Here 14 crystals of three elements are set side by side by their formation energy, minimum direct gap and volume per atom. Every value was computed with PBEsol using VASP 6.6.1.

```
crystal,formation energy (eV/atom),minimum direct gap (eV),volume per atom (Å³)
LiSbF6 (Fm-3m),-2.5508,4.83,15.10
CaCS3 (R-3c),-0.6137,1.63,22.20
Ba2CdAs2 (Cmc2_1),-0.9352,0.41,31.85
AlIn3N4 (R-3m),-0.1474,0.86,11.50
CaSe3C (R-3c),-0.2978,1.08,25.74
Zr3SiO8 (Pmm2),-3.1564,2.68,10.78
CaHfO3 (cubic perovskite),-3.3501,3.94,13.41
BaCa2S3 (P-3m1),-2.1263,2.39,25.45
Ag2PbS2 (P-3m1),-0.2235,0.25,21.28
AlPSe4 (I-4),-0.3528,1.51,25.44
GaCuS2 (P6_3/mmc),-0.3865,0.54,18.95
MgSnN2 (I-42d),-0.4617,1.03,13.95
Rb2TeO3 (C2/m),-1.5310,3.65,23.11
KPbBr3 (cubic perovskite),-1.2831,1.43,40.30
```

The formation energy spans a range from −3.3501 eV/atom for CaHfO3 up to −0.1474 eV/atom for AlIn3N4. There is a general trend linking the two properties. Crystals whose minimum direct gap is larger mostly have a formation energy that is lower. CaSe3C and Ba2CdAs2 go against the tendency: CaSe3C has the larger minimum direct gap of the two (1.08 eV against 0.41 eV), while its formation energy is higher (−0.2978 eV/atom against −0.9352 eV/atom). A mean formation energy of −2.6792 eV/atom for the 3 crystals that contain oxygen stands against −0.8526 eV/atom for all the others.